How crystals of space group Cm that contain arsenic compare in mean nearest-neighbour distance and minimum direct gap

Each of the 7 crystals of space group Cm that contain arsenic in this table has its mean nearest-neighbour distance and minimum direct gap from an r2SCAN calculation run in the unnamed code.

```
crystal	mean nearest-neighbour distance (Å)	minimum direct gap (eV)
Ga5As4P	2.417	1.21
In2AsP	2.580	0.52
Al5As4P	2.425	2.29
GaIn4As5	2.570	0.16
In5As4P	2.612	0.25
AlB5As2P4	2.021	1.74
Al4SbAsP2	2.421	1.19
```

Crystals with a larger minimum direct gap tend to have a smaller mean nearest-neighbour distance. The rule does not hold for every pair. Al5As4P has a larger minimum direct gap than Ga5As4P (2.29 eV against 1.21 eV), yet a larger mean nearest-neighbour distance (2.425 Å against 2.417 Å).

No simple trend in mean nearest-neighbour distance appears down the group: Al5As4P 2.425 Å, Ga5As4P 2.417 Å, In5As4P 2.612 Å. No other crystal in the table reaches the mean nearest-neighbour distance of In5As4P, 2.612 Å, and none falls below that of AlB5As2P4, 2.021 Å.